### Table of defect formation energy and maximum shift of a host atom for germanium interstitials

Values of defect formation energy and maximum shift of a host atom for 6 germanium interstitials follow. They were calculated with PBEsol in Quantum ESPRESSO 7.5.

| crystal | crystal structure | defect | defect formation energy (eV) | max. shift of a host atom (Å) |
|---|---|---|---|---|
| SiGeSn2O8 | C2 | Ge interstitial, cell of 25 atoms | 0.728 | 0.786 |
| TiSiGeC | P3m1 | Ge interstitial, cell of 37 atoms | 1.078 | 3.212 |
| Ba2ZnGe2O7 | P-42_1m | Ge interstitial, cell of 25 atoms | 3.006 | 1.472 |
| HfSi4GeN8 | I-4 | Ge interstitial, cell of 29 atoms | 4.888 | 1.185 |
| Si3Ge3N8 | P-6 | Ge interstitial, cell of 29 atoms | 4.905 | 0.079 |
| GeSiC2 | P6_3mc | Ge interstitial, cell of 33 atoms | 9.347 | 2.306 |

Defect formation energy and maximum shift of a host atom show no clear relation in this table. The Ge interstitial in GeSiC2 has the highest defect formation energy (9.347 eV), the Ge interstitial in SiGeSn2O8 the lowest defect formation energy (0.728 eV). Defect energies are for neutral defects, with atoms exchanged with the pure elements.